Calculated volume per atom and formation energy for crystals that contain sulfur

We ran PET-MAD-S 1.6+D3(BJ) calculations in UPET for 11 crystals that contain sulfur, and the table gives their volume per atom and formation energy.

| crystal | structure | volume per atom (Å³) | formation energy (eV/atom) |
|---|---|---|---|
| Ca2Zn2SeS3 | P3m1 | 25.36 | -1.5041 |
| NaBiS2 | Fdd2 | 23.13 | -0.9640 |
| Al2SeS | R3m | 23.27 | -0.9258 |
| Zn4CdSe4S | Imm2 | 22.79 | -0.8632 |
| ZnIn2S4 | R3m | 22.66 | -0.8461 |
| Zn2Cd4TeS5 | C2 | 24.28 | -0.8337 |
| ZnS | rock salt | 15.91 | -0.7787 |
| NbIr2BiS8 | Pmn2_1 | 20.49 | -0.6524 |
| Cd4Pb2TeS5 | P3m1 | 29.13 | -0.6516 |
| Sb2SeSI2 | Pmc2_1 | 30.99 | -0.5081 |
| GeSnSeS3 | P3m1 | 22.10 | -0.3924 |

We see no clear relation between the formation energy and the volume per atom here. A mean formation energy of -0.9652 eV/atom holds for the 5 crystals that contain zinc, compared with -0.6824 eV/atom for the others. The formation energy hardly differs between NbIr2BiS8 and Cd4Pb2TeS5, at -0.6524 eV/atom and -0.6516 eV/atom, while the volume per atom is 20.49 Å³ for NbIr2BiS8 and 29.13 Å³ for Cd4Pb2TeS5.

Keep in mind that these calculations say nothing about whether every crystal here can actually be made. Some exist only on paper.